For each of 14 crystals of four elements, the table gives longitudinal speed of sound and shear modulus. These are PBEsol results obtained with VASP 6.6.1.

\begin{tabular}{lrr}
\hline
crystal & longitudinal speed of sound (km/s) & shear modulus (GPa) \\
\hline
Al2GaInN4 (P4/mmm) & 8.21 & 148 \\
K2TaSbO6 (P4/mmm) & 7.47 & 125 \\
YScGa2N4 (R-3m) & 6.95 & 73 \\
Lu2ScAlO6 (P4/mmm) & 6.59 & 110 \\
Al3Ga2AsP4 (Cm) & 6.59 & 47 \\
MnFePdSi (F-43m) & 6.09 & 71 \\
Ba2NiWO6 (Fm-3m) & 5.59 & 75 \\
Al4Ga2Sb3As3 (Pm) & 4.87 & 34 \\
AlGa2SbAs2 (Imm2) & 4.78 & 37 \\
Zn5TeSeS3 (Imm2) & 4.64 & 30 \\
Na3Lu2YS6 (C2/m) & 4.60 & 34 \\
GaCu2BiO4 (P-3m1) & 4.58 & 26 \\
Cd4Te2SeS (Cm) & 3.45 & 15 \\
ZrSnSe2S2 (C2) & 2.19 & 6 \\
\hline
\end{tabular}

Al2GaInN4 has the highest shear modulus in the table (148 GPa), ZrSnSe2S2 the lowest (6 GPa). Longitudinal speed of sound and shear modulus tend to rise together: where longitudinal speed of sound is higher, shear modulus is mostly higher.

The tendency does not hold for Al3Ga2AsP4 and Ba2NiWO6. Although the longitudinal speed of sound of Al3Ga2AsP4 (6.59 km/s) is higher than that of Ba2NiWO6 (5.59 km/s), its shear modulus (47 GPa) is lower than that of Ba2NiWO6 (75 GPa). The mean shear modulus is 17 GPa among the 3 crystals that contain selenium and 71 GPa among the others.